## The change in volume per atom and distance to the site's neighbours of point defects in crystals that contain silicon

The table lists the change in volume per atom and distance to the site's neighbours of 14 point defects in crystals that contain silicon, calculated with PET-MAD-S 1.6 in UPET.

```
crystal     crystal structure                      defect  change in volume (%)  mean distance to neighbours (Å)
TiSiC2                 P6_3mc  Zr-doped, cell of 32 atoms                   1.9                             2.13
WSi2                   P6_222                     16.7% S                   1.8                             2.64
ZnBeSi2As4                I-4  In-doped, cell of 32 atoms                   1.7                             2.58
SrSi2                  P4_132  As-doped, cell of 24 atoms                   1.2                             2.52
W2Si3Ge                  Cmmm  Nb-doped, cell of 24 atoms                   1.0                             2.63
PdSi                     Pnma                    12.5% Ga                   0.7                             2.63
Pt8Si5Ge3                  Cm                    6.67% As                   0.5                             2.69
Si3Sn5                  P-43m  Al-doped, cell of 32 atoms                   0.5                             2.67
ZrTiSi4                  F222                    4.17% As                   0.4                             2.94
Ti4Si3Ge                 Fmmm                    8.33% Al                   0.4                             2.78
SiGe3                   P-4m2   P-doped, cell of 32 atoms                   0.1                             2.43
HfTi3Si4                   Pm                    8.33% Nb                   0.1                             2.66
GaCuSiSe4                 I-4  Zn-doped, cell of 35 atoms                  -0.1                             2.45
SiGe                 wurtzite   B-doped, cell of 36 atoms                  -2.2                             2.15
```

No evident pattern links the distance to the site's neighbours to the change in volume per atom among these crystals.